Change in volume per atom, substitution energy and distance to the site's neighbours of carbon-doped crystals, as calculated

What you see in the table are the change in volume per atom, substitution energy and distance to the site's neighbours of 14 carbon-doped crystals, calculated with PBEsol using VASP.

```
crystal,crystal structure,defect,change in volume (%),substitution energy (eV),mean distance to neighbours (Å)
Ga2PN,P3m1,"C-doped, cell of 36 atoms",-3.37,1.147,1.97
MoB2,R-3m,"C-doped, cell of 24 atoms",-0.80,1.333,1.78
TaNb2N3,P-6m2,"C-doped, cell of 24 atoms",0.35,1.946,2.21
Hf4CrN5,I4/m,"C-doped, cell of 30 atoms",0.43,1.710,2.19
ScInN2,P4/mmm,"C-doped, cell of 32 atoms",0.51,3.620,2.29
ZrHfTiN3,Imm2,"C-doped, cell of 30 atoms",0.52,1.782,2.20
Zr4HfN5,R-3m,"C-doped, cell of 30 atoms",0.54,1.801,2.27
Hf3N4,I-43d,"C-doped, cell of 28 atoms",0.60,3.539,2.39
Ti3Zn3N,Fd-3m,"C-doped, cell of 28 atoms",0.61,2.197,2.12
Zr2HfTiN2,Amm2,"C-doped, cell of 24 atoms",0.69,2.069,2.22
ZrTiN,Pmn2_1,"C-doped, cell of 24 atoms",0.71,2.175,2.19
ScAl5N6,Cm,"C-doped, cell of 36 atoms",0.75,4.668,2.00
AlGa4N5,I-4,"C-doped, cell of 30 atoms",0.78,3.863,1.96
GaAlN2,Cm,"C-doped, cell of 24 atoms",1.12,4.136,1.95
```

Of all the crystals here, C-doped GaAlN2 has the largest change in volume per atom, at 1.12 %, and C-doped Ga2PN has the smallest, at -3.37 %. If you sort by change in volume per atom, the substitution energy tends to climb along with it. It is a tendency, not a strict rule. Not every pair fits. For C-doped Zr2HfTiN2 the change in volume per atom is 0.69 % and for C-doped ScInN2 it is 0.51 %, so C-doped Zr2HfTiN2 is ahead there. Its substitution energy, however, is lower: 2.069 eV for C-doped Zr2HfTiN2, 3.620 eV for C-doped ScInN2.

Each defect is neutral, and its energy is given for atoms exchanged with the pure elements.